## Crystals of space group P-42m that contain nitrogen and their calculated lattice parameter a, formation energy, band gap and density

For 10 crystals of space group P-42m that contain nitrogen, I calculated the lattice parameter a, formation energy, band gap and density with r2SCAN, using the unnamed code. The values are collected below.

```json
[
  {"crystal": "Al2InAsN4", "a (Å)": 4.62, "formation energy (eV/atom)": -0.4034, "band gap (eV)": 0.000, "density (g/cm³)": 4.87},
  {"crystal": "Ga5InAs2N8", "a (Å)": 4.66, "formation energy (eV/atom)": -0.0043, "band gap (eV)": 0.000, "density (g/cm³)": 5.85},
  {"crystal": "YAl2InN4", "a (Å)": 4.68, "formation energy (eV/atom)": -1.1004, "band gap (eV)": 1.730, "density (g/cm³)": 4.87},
  {"crystal": "ScAlIn2N4", "a (Å)": 4.83, "formation energy (eV/atom)": -0.8637, "band gap (eV)": 1.807, "density (g/cm³)": 5.36},
  {"crystal": "Al2Ga5InN8", "a (Å)": 4.53, "formation energy (eV/atom)": -0.7910, "band gap (eV)": 2.274, "density (g/cm³)": 5.63},
  {"crystal": "Al2GaInN4", "a (Å)": 4.56, "formation energy (eV/atom)": -0.9327, "band gap (eV)": 2.368, "density (g/cm³)": 5.17},
  {"crystal": "Sc2Ga5InN8", "a (Å)": 4.64, "formation energy (eV/atom)": -0.8157, "band gap (eV)": 2.427, "density (g/cm³)": 5.48},
  {"crystal": "Al2InBN4", "a (Å)": 4.38, "formation energy (eV/atom)": -0.8176, "band gap (eV)": 2.506, "density (g/cm³)": 4.77},
  {"crystal": "ScAl2InN4", "a (Å)": 4.60, "formation energy (eV/atom)": -1.2146, "band gap (eV)": 2.780, "density (g/cm³)": 4.47},
  {"crystal": "ScAlGa2N4", "a (Å)": 4.58, "formation energy (eV/atom)": -1.1181, "band gap (eV)": 3.001, "density (g/cm³)": 4.68}
]
```

The band gap and the formation energy broadly move in opposite directions. Crystals with a larger band gap mostly have a lower formation energy. An exception is Sc2Ga5InN8: its band gap (2.427 eV) is larger than that of YAl2InN4 (1.730 eV), yet its formation energy (-0.8157 eV/atom) is higher than that of YAl2InN4 (-1.1004 eV/atom).